Lattice parameter a and minimum direct gap computed for crystals of space group Imma that contain oxygen

The table below lists the lattice parameter a and minimum direct gap of 9 crystals of space group Imma that contain oxygen, all calculated with r2SCAN in VASP 6.6.1.

| crystal | a (Å) | minimum direct gap (eV) |
|---|---|---|
| VCuO4 | 5.61 | 0.80 |
| TiSnO3 | 5.56 | 0.83 |
| PbTiO3 | 5.57 | 1.91 |
| AlBiO3 | 5.33 | 2.24 |
| LaZrNO2 | 5.79 | 2.29 |
| SrSnO3 | 5.73 | 2.54 |
| ZnAlInO4 | 5.91 | 2.78 |
| Mg2SnO4 | 6.04 | 3.44 |
| YScO3 | 5.62 | 4.16 |

The lattice parameter a is largest for Mg2SnO4 (6.04 Å) and smallest for AlBiO3 (5.33 Å). As a rule, though not in every case, the crystals with a larger minimum direct gap are also those with a larger lattice parameter a. AlBiO3 and VCuO4 go against this tendency: with a minimum direct gap of 2.24 eV, AlBiO3 exceeds VCuO4 (0.80 eV) in this respect, yet its lattice parameter a, 5.33 Å, is smaller than that of VCuO4, 5.61 Å.